Included here are 7 films that contain nitrogen, each with its work function and density of states near the Fermi level. The calculations were carried out in SIESTA 5.4.2 at the LDA level. Structures were taken as relaxed with PBEsol prior to the calculations reported here.

```
crystal        crystal structure    film  work function (eV)  DOS within 0.2 eV of the Fermi level (states/eV per atom)
ZrHfN2(110)               P4/mmm   4.5 Å               2.431                                                       0.46
Ta2CN(11-20)                P3m1   9.7 Å               4.100                                                       0.48
HfTiN2(010)                 C2/m   4.6 Å               3.298                                                       0.62
ZrMoN2(11-20)              P-6m2   8.8 Å               3.597                                                       0.48
Zr2CN(110)                P4/mmm   9.2 Å               3.040                                                       0.21
HfTiN(100)                  Cmmm  13.9 Å               3.131                                                       0.60
HfMoN2(100)                 Pnnm   5.0 Å               4.110                                                       0.79
```

Of the crystals listed, Zr2CN(110) has the lowest density of states near the Fermi level (0.21 states/eV per atom) and HfMoN2(100) the highest (0.79 states/eV per atom). There is a broad tendency for a larger work function to go with a higher density of states near the Fermi level. The trend does not hold for Ta2CN(11-20) and HfTiN2(010). Although Ta2CN(11-20) has the larger work function of the two (4.100 eV versus 3.298 eV), its density of states near the Fermi level of 0.48 states/eV per atom is lower than that of HfTiN2(010) (0.62 states/eV per atom). Ta2CN(11-20) (4.100 eV) and HfMoN2(100) (4.110 eV) are almost matched in work function, yet their density of states near the Fermi level differs noticeably, at 0.48 states/eV per atom and 0.79 states/eV per atom respectively. Averaged over the 3 entries that contain zirconium, the density of states near the Fermi level is 0.38 states/eV per atom, compared with 0.62 states/eV per atom for the rest.